For 14 crystals of space group I-42m, the volume per atom and formation energy were calculated with MACE-MPA-0, using MACE. The results are collected in the table that follows.

| crystal | volume per atom (Å³) | formation energy (eV/atom) |
|---|---|---|
| ZrTi3O8 | 10.809 | -3.1697 |
| Zr2HfTiO8 | 11.392 | -3.4656 |
| Zr3GeO8 | 11.413 | -3.1013 |
| Ti2InAgO6 | 11.445 | -2.2111 |
| ZrSn3O8 | 11.907 | -2.1216 |
| CaTa2PbO6 | 13.210 | -2.5781 |
| KLaHf2O6 | 13.816 | -3.4379 |
| W3P | 14.646 | -0.1444 |
| CdCu2SnS4 | 21.766 | -0.4186 |
| Cu2HgSnS4 | 21.962 | -0.3002 |
| AlCo2AgTe4 | 27.807 | -0.0749 |
| ZnIn2Se4 | 28.843 | -0.6116 |
| Mg2AlCuTe4 | 31.297 | -0.6169 |
| Cu2HgI4 | 35.392 | -0.3767 |

A larger volume per atom usually goes along with a higher formation energy, although the pattern is not strict. The trend fails for Mg2AlCuTe4 against W3P: Mg2AlCuTe4 leads in volume per atom (31.297 Å³ against 14.646 Å³), but its formation energy is lower (-0.6169 eV/atom against -0.1444 eV/atom). Averaged over the 7 crystals that contain oxygen, the volume per atom is 11.999 Å³. For the remainder, the average is 25.959 Å³.